**Point defects in crystals that contain hafnium: change in volume per atom, distance to the site's neighbours and density of states near the Fermi level**

For each of 16 point defects in crystals that contain hafnium, change in volume per atom, distance to the site's neighbours and density of states near the Fermi level are given. These were obtained with PBE, run in VASP 6.6.1.

| crystal | crystal structure | defect | change in volume (%) | mean distance to neighbours (Å) | DOS within 0.4 eV of the Fermi level (states/eV per atom) |
|---|---|---|---|---|---|
| HfW2 | cubic Laves | Mo-doped, cell of 24 atoms | -1.075 | 3.173 | 0.48 |
| SrHfSb4 | Aem2 | Sc-doped, cell of 24 atoms | 0.536 | 3.154 | 0.46 |
| Hf2Au | I4/mmm | 5.56% Nb | -0.576 | 3.085 | 0.55 |
| HfIr3 | Cu3Au type | Y-doped, cell of 32 atoms | 0.825 | 2.858 | 0.76 |
| HfZn2 | cubic Laves | In-doped, cell of 24 atoms | 2.114 | 2.707 | 0.88 |
| ZrHfTi2Si8 | Cm | Sb-doped, cell of 24 atoms | 3.196 | 2.702 | 0.35 |
| HfTiBN | R3m | Bi-doped, cell of 28 atoms | 3.372 | 2.502 | 0.32 |
| ZrHf4N5 | Immm | 10% O | 0.187 | 2.345 | 0.32 |
| Zr7HfN8 | I4/mmm | 14.3% Sn | 2.689 | 2.337 | 0.32 |
| Zr2Hf3C2N3 | R3m | 16.7% Ta | -0.883 | 2.279 | 0.24 |
| ZrHf3N4 | Pm-3m | 12.5% C | 1.027 | 2.260 | 0.30 |
| HfTaAlC | P-3m1 | O-doped, cell of 32 atoms | -0.282 | 2.251 | 0.36 |
| ZrHf5N6 | P-6m2 | 6.67% W | -0.906 | 2.231 | 0.26 |
| ZrHf4C5 | R-3m | 25% W | -3.970 | 2.227 | 0.22 |
| Hf4TiN5 | R-3m | 6.67% C | 0.480 | 2.188 | 0.33 |
| Hf2Ti2C3N | R-3m | Mn-doped, cell of 32 atoms | -0.909 | 2.178 | 0.18 |

In-doped HfZn2 has the highest density of states near the Fermi level in the table, at 0.88 states/eV per atom. Mn-doped Hf2Ti2C3N has the lowest, at 0.18 states/eV per atom. Where the density of states near the Fermi level is higher, the distance to the site's neighbours is usually larger as well. Compare Hf4TiN5 with 6.67% C (density of states near the Fermi level 0.33 states/eV per atom, distance to the site's neighbours 2.188 Å) with Zr2Hf3C2N3 with 16.7% Ta (density of states near the Fermi level 0.24 states/eV per atom, distance to the site's neighbours 2.279 Å). Hf4TiN5 with 6.67% C has the higher density of states near the Fermi level, yet the smaller distance to the site's neighbours. The 8 crystals that contain nitrogen have a mean density of states near the Fermi level of 0.28 states/eV per atom, the others a mean of 0.51 states/eV per atom.